# Table: band gaps of crystals that contain selenium

We look at 6 crystals that contain selenium. Their band gaps were calculated with HSEsol. The code was VASP. The structures used here come from an earlier relaxation with r2SCAN+D3(BJ). Unlike the other columns, the mean atomic mass is not computed. The formula gives it.

```
crystal             band gap (eV)  mean atomic mass (u)
Hf2TeSeS2 (Pm)                0.3                 104.6
Sc2Sb2Te3Se3 (Pm)             0.7                  95.3
Sc5SbTe7Se2 (P3m1)            0.1                  93.2
Hf2TiSe3S3 (Cm)               0.9                  82.0
Al2TeSe (R3m)                 1.6                  65.1
RbKSeBr3Cl3 (R3m)             2.7                  61.1
```

Compare mean atomic mass and band gap. In most cases, the crystal with the higher mean atomic mass has the smaller band gap. Hf2TeSeS2 and Sc5SbTe7Se2 are one exception. The mean atomic mass of Hf2TeSeS2 is higher (104.6 u against 93.2 u). But its band gap is larger (0.3 eV against 0.1 eV). RbKSeBr3Cl3 has the largest band gap, at 2.7 eV. Sc5SbTe7Se2 has the smallest, at 0.1 eV.